Each row holds one of 12 films with (001) faces, with its work function, maximum atomic spin moment and surface energy as calculated by PBE in VASP 6.6.1.

```
crystal,crystal structure,film,work function (eV),max. spin moment of an atom (μB),surface energy (J/m²)
MnO2(001),rutile,7.2 Å,5.572,2.843,1.794
TiFe2O5(001),Cmcm,5.1 Å,5.566,2.918,0.495
FeCo(001),Imma,4.0 Å,4.722,2.845,2.160
CoTe2(001),Pnnm,5.9 Å,4.712,0.691,0.521
MnTe2(001),Pa-3,9.6 Å,4.657,3.594,0.321
Co(001),fcc,12.3 Å,4.611,1.852,2.482
Fe3Ni4(001),C2/m,11.6 Å,4.566,2.668,2.075
CrMoSiGe(001),P2_1,4.8 Å,4.455,1.637,1.593
Mn2AlSb(001),P2_1,4.9 Å,4.346,3.221,0.923
FeNi(001),Cccm,8.7 Å,4.258,2.974,2.224
Fe2N(001),Pbcn,4.7 Å,3.938,2.270,1.366
VF2(001),rutile,8.2 Å,2.558,2.752,0.962
```

MnTe2(001) has the largest maximum atomic spin moment in the table, at 3.594 μB, and CoTe2(001) has the smallest, at 0.691 μB. The surface energy and the maximum atomic spin moment show no clear relation in this table. Averaged over the 3 crystals that contain cobalt, the maximum atomic spin moment comes to 1.796 μB. The other crystals give a mean of 2.764 μB.